**Change in volume per atom and distance to the site's neighbours for a set of point defects in crystals that contain gallium**

We consider here 13 point defects in crystals that contain gallium, whose change in volume per atom and distance to the site's neighbours were computed with PET-OMat-S in UPET and are listed in the table that follows.

```
crystal	crystal structure	defect	change in volume (%)	mean distance to neighbours (Å)
Ga3B4P7	I-4m2	25% Sn	13.0	2.55
AlGaB3N5	R3m	20% O	12.1	2.00
AlGa5N6	R3	16.7% O	4.1	2.05
Cr4AlGaC2	P-6m2	12.5% P	3.5	2.14
Al5GaAs6	Cm	10% Pb	3.1	2.76
GaN	wurtzite	Te-doped, cell of 36 atoms	3.1	2.23
Ga2InP3	P3m1	Mg-doped, cell of 24 atoms	1.6	2.51
GdGa3O6	Cm	16.7% N	1.6	1.94
GaCuS2	Pmn2_1	12.5% Ge	1.4	2.56
YGa4InN6	Cm	16.7% C	1.3	2.19
Sc2Al3GaN6	Amm2	4.17% C	0.4	2.11
AlGa3AsN3	P3m1	5.56% C	0.2	1.99
LaMgGa	P-62m	Li-doped, cell of 27 atoms	-0.4	3.27
```

- Of the crystals in the table, Li-doped LaMgGa has the largest distance to the site's neighbours, at 3.27 Å, and GdGa3O6 with 16.7% N the smallest, at 1.94 Å.
- One looks in vain here for a systematic link between the change in volume per atom and the distance to the site's neighbours.
- For the other crystals the mean distance to the site's neighbours is 2.53 Å, while for the 6 that contain nitrogen it is 2.09 Å.